Crystals of space group Cmmm: bulk modulus, maximum zone-centre phonon frequency without LO shift, formation energy and Poisson's ratio

I ran SevenNet-l3i5 calculations in SevenNet for 11 crystals of space group Cmmm, and the table collects the resulting bulk modulus, maximum zone-centre phonon frequency without LO shift, formation energy and Poisson's ratio. It is worth remembering that a calculation of this type cannot say whether a crystal can be made. Some of the ones listed here exist only on paper.

```
crystal	bulk modulus (GPa)	max. phonon at Γ, no LO shift (cm⁻¹)	formation energy (eV/atom)	Poisson's ratio
AlCu2B2	172.34	934.45	0.10	0.423
Hf2AlB2	190.31	884.06	-0.77	0.293
NbAlO4	203.09	768.74	-2.68	0.282
Zr2TiSiO8	222.19	768.69	-2.95	0.298
ZrGeO4	203.69	739.84	-2.38	0.292
ZrHfN	171.78	473.16	-1.27	0.353
AlCoCu2	162.22	367.79	-0.09	0.349
TiMnGa2	99.06	274.13	-0.37	0.320
Cd3SnS4	66.14	252.54	-0.47	0.350
LuYMgGe2	72.78	224.90	-0.76	0.298
LuMgScGe2	75.71	224.77	-0.70	0.311
```

Crystals with a higher formation energy tend to have a higher Poisson's ratio as well, though this is a tendency rather than a strict rule. TiMnGa2 goes against this. Its formation energy is higher than that of ZrHfN (-0.37 eV/atom against -1.27 eV/atom), yet its Poisson's ratio is lower (0.320 against 0.353). Looking at the Poisson's ratio, the range runs from 0.282 for NbAlO4 up to 0.423 for AlCu2B2.